Calculated density and mean nearest-neighbour distance of crystals of space group F222

For 9 crystals of space group F222, the density and mean nearest-neighbour distance were computed with SevenNet-0 in SevenNet 0.13.0, and the results appear in the table.

```
crystal     density (g/cm³)  mean nearest-neighbour distance (Å)
TiNbGe4                7.27                               2.6797
TiVSi4                 4.33                               2.5264
ScVGe4                 6.47                               2.6951
VNiSi2Ge2              6.27                               2.5875
HfNiSi2Ge2             7.81                               2.6830
LuVGe4                 8.26                               2.7258
ScTaGa2As2             8.31                               2.7165
TiNbSi4                4.81                               2.5675
HfSiGe                 9.15                               2.6901
```

The density and the mean nearest-neighbour distance tended to go up together in this table. One exception was HfNiSi2Ge2 compared with ScVGe4. Its density was higher, at 7.81 g/cm³ versus 6.47 g/cm³, but its mean nearest-neighbour distance, at 2.6830 Å, was smaller than the 2.6951 Å of ScVGe4.

HfSiGe and LuVGe4 likewise went against the trend. With 9.15 g/cm³, HfSiGe had a higher density than LuVGe4 with 8.26 g/cm³, while the mean nearest-neighbour distance of HfSiGe, 2.6901 Å, was smaller than that of LuVGe4, 2.7258 Å. The largest mean nearest-neighbour distance belonged to LuVGe4 (2.7258 Å), the smallest to TiVSi4 (2.5264 Å).